This table contains volume per atom, formation energy and net spin moment per atom of 10 crystals of four elements. The values come from PBE+U calculations run in VASP 6.6.1.

| crystal | volume per atom (Å³) | formation energy (eV/atom) | net moment per atom (μB) |
|---|---|---|---|
| Al3FeCo2O8 (R-3m) | 10.1 | -2.555 | 0.00 |
| LiMnCoF6 (P321) | 11.3 | -2.728 | 0.11 |
| CoNiCuF6 (P4_2nm) | 11.7 | -2.158 | 0.00 |
| KMnZn3F9 (P-6c2) | 18.6 | -2.710 | 0.36 |
| ZrFeAgO4 (Pnma) | 12.9 | -2.273 | 0.00 |
| RbNa2MnF5 (P4/mbm) | 16.2 | -2.805 | 0.56 |
| Cs2TiMn3F12 (R-3m) | 18.3 | -3.248 | 0.28 |
| EuCo2NiSn2 (P-62m) | 18.2 | -0.169 | 1.08 |
| BaLaMnO4 (Aem2) | 14.8 | -2.991 | 0.57 |
| LiMgVO4 (Cmcm) | 11.2 | -2.676 | 0.00 |

The volume per atom ranges from 10.1 Å³ for Al3FeCo2O8 to 18.6 Å³ for KMnZn3F9. Where the net spin moment per atom is larger, the volume per atom is usually larger too. BaLaMnO4 and Cs2TiMn3F12 do not follow this tendency. BaLaMnO4 has the larger net spin moment per atom (0.57 μB against 0.28 μB), but its volume per atom is smaller (14.8 Å³ against 18.3 Å³). Averaged over the 4 entries that contain oxygen, the volume per atom is 12.2 Å³, compared with 15.7 Å³ for the rest.